Distance to the site's neighbours, change in volume per atom and density of states near the Fermi level for a set of tellurium-doped crystals

The table lists the distance to the site's neighbours, change in volume per atom and density of states near the Fermi level of 6 tellurium-doped crystals. All values were calculated with GFN1-xTB in tblite.

```
crystal   crystal structure                      defect  mean distance to neighbours (Å)  change in volume (%)  DOS within 0.4 eV of the Fermi level (states/eV per atom)
Nb3S4                P6_3/m  Te-doped, cell of 28 atoms                             2.80                   3.3                                                      1.062
NbMo3Se8               Pmm2  Te-doped, cell of 24 atoms                             2.75                  −0.2                                                      0.320
NbW3S8                 Pmm2  Te-doped, cell of 24 atoms                             2.74                   1.2                                                      0.292
TaW2MoS8              P-6m2  Te-doped, cell of 36 atoms                             2.74                   0.6                                                      0.248
B4PN3                  Pmm2  Te-doped, cell of 32 atoms                             2.11                   4.3                                                      0.119
B2PN                   P3m1  Te-doped, cell of 48 atoms                             2.14                   3.0                                                      0.092
```

For density of states near the Fermi level, Te-doped Nb3S4 stands at the top with 1.062 states/eV per atom. Te-doped B2PN stands at the bottom with 0.092 states/eV per atom. In most cases, a larger distance to the site's neighbours goes with a higher density of states near the Fermi level. An exception is Te-doped B2PN. Its distance to the site's neighbours of 2.14 Å is larger than the 2.11 Å of Te-doped B4PN3. Its density of states near the Fermi level of 0.092 states/eV per atom is lower than the 0.119 states/eV per atom of Te-doped B4PN3. The 3 crystals that contain niobium have a mean density of states near the Fermi level of 0.558 states/eV per atom. The others have a mean of 0.153 states/eV per atom.